Summary of mean nearest-neighbour distance, longitudinal speed of sound and Debye temperature for crystals that contain selenium

For 10 crystals that contain selenium, the mean nearest-neighbour distance, longitudinal speed of sound and Debye temperature were calculated with PET-OMAD-S, using UPET. The results are given in the table below.

```
crystal	mean nearest-neighbour distance (Å)	longitudinal speed of sound (km/s)	elastic Debye temperature (K)
Mg5Se4S (Immm)	2.673	5.6	404.42
Na8SeO3 (Pm-3m)	2.520	5.1	374.88
Al6Se7 (P2_1/m)	2.525	4.4	312.82
Ge8Se5S3 (P2/m)	2.727	4.5	302.70
Y4Se3S (Pm-3m)	2.814	4.6	270.47
Mg3Se2S (Imm2)	2.491	4.8	242.19
Zn3CdTe2Se2 (Cmm2)	2.533	3.8	218.23
GaIn3Te3Se (Immm)	2.907	3.3	187.47
Cd5Se4S (I-4m2)	2.603	3.6	183.41
Pb4Te3Se (Pm-3m)	3.185	3.0	164.59
```

The longitudinal speed of sound and the Debye temperature mostly move in the same direction. A crystal with a higher longitudinal speed of sound usually also has a higher Debye temperature. Comparing Mg3Se2S with Al6Se7 shows an exception. The longitudinal speed of sound of Mg3Se2S is higher (4.8 km/s against 4.4 km/s), while its Debye temperature is lower (242.19 K against 312.82 K). The 3 crystals that contain tellurium have a mean Debye temperature of 190.10 K. For the others, the mean is 298.70 K.